## Films that contain lithium: mean nearest-neighbour distance, ionisation energy, surface energy and minimum direct gap

The table below lists the mean nearest-neighbour distance, ionisation energy, surface energy and minimum direct gap of 16 films that contain lithium. All values were calculated with PBEsol in the unnamed code.

| crystal | crystal structure | film | mean nearest-neighbour distance (Å) | ionisation energy (eV) | surface energy (J/m²) | minimum direct gap (eV) |
|---|---|---|---|---|---|---|
| LiCuBrCl(11-20) | P3m1 | 3.9 Å | 2.26 | 5.2 | 0.13 | 2.523 |
| LiBr(001) | rock salt | 10.8 Å | 2.62 | 6.6 | 0.14 | 4.968 |
| Li2SO4(001) | P2_1/c | 7.9 Å | 1.60 | 7.0 | 0.26 | 5.859 |
| NaLiCl2(11-20) | R-3m | 7.5 Å | 2.44 | 6.5 | 0.30 | 4.793 |
| Na3LiAgBr2Cl3(100) | Imm2 | 7.9 Å | 2.60 | 5.5 | 0.30 | 2.593 |
| LiCuS(101) | P4_2/mmc | 6.4 Å | 2.31 | 3.5 | 0.31 | 0.884 |
| Na5LiC6(010) | Imm2 | 18.2 Å | 1.88 | 4.7 | 0.41 | 3.203 |
| Li3PS4(100) | I-42m | 5.5 Å | 2.14 | 5.7 | 0.48 | 2.676 |
| Li5NCl2(11-20) | R-3m | 9.0 Å | 2.11 | 3.6 | 0.53 | 1.668 |
| LiInO2(100) | I4_1/amd | 6.5 Å | 2.12 | 5.5 | 0.79 | 2.097 |
| LiTaO3(11-20) | R3c | 5.1 Å | 1.86 | 6.4 | 1.11 | 3.934 |
| LiSbO3(11-20) | R-3 | 10.4 Å | 1.96 | 7.3 | 1.32 | 2.219 |
| LiGe2N3(110) | Cmc2_1 | 4.8 Å | 1.82 | 5.4 | 1.45 | 2.159 |
| Li2SnN2(11-20) | P-3m1 | 6.5 Å | 2.03 | 4.4 | 1.48 | 0.933 |
| Li3Al2GaO6(010) | C2/m | 8.5 Å | 1.89 | 6.1 | 2.07 | 3.425 |
| LiNbO3(001) | C2/c | 19.6 Å | 1.90 | 6.3 | 2.27 | 2.782 |

- There is a tendency in the table: where the ionisation energy is higher, the minimum direct gap is usually larger as well. It is a tendency, not a strict law, so some crystals may not follow it.
- We can see an exception when we compare LiSbO3(11-20) with Li3Al2GaO6(010). LiSbO3(11-20) has the higher ionisation energy (7.3 eV against 6.1 eV), and yet its minimum direct gap of 2.219 eV is smaller than the 3.425 eV of Li3Al2GaO6(010).
- We find another exception in LiInO2(100) and Na5LiC6(010). Although the ionisation energy is higher for LiInO2(100) (5.5 eV) than for Na5LiC6(010) (4.7 eV), the minimum direct gap of LiInO2(100), 2.097 eV, is smaller than that of Na5LiC6(010), which is 3.203 eV.
- Taking the mean minimum direct gap over the 3 crystals that contain nitrogen gives 1.587 eV. For the remaining crystals, the mean is 3.227 eV.
- The crystal with the largest minimum direct gap is Li2SO4(001) (5.859 eV), and the one with the smallest minimum direct gap is LiCuS(101) (0.884 eV).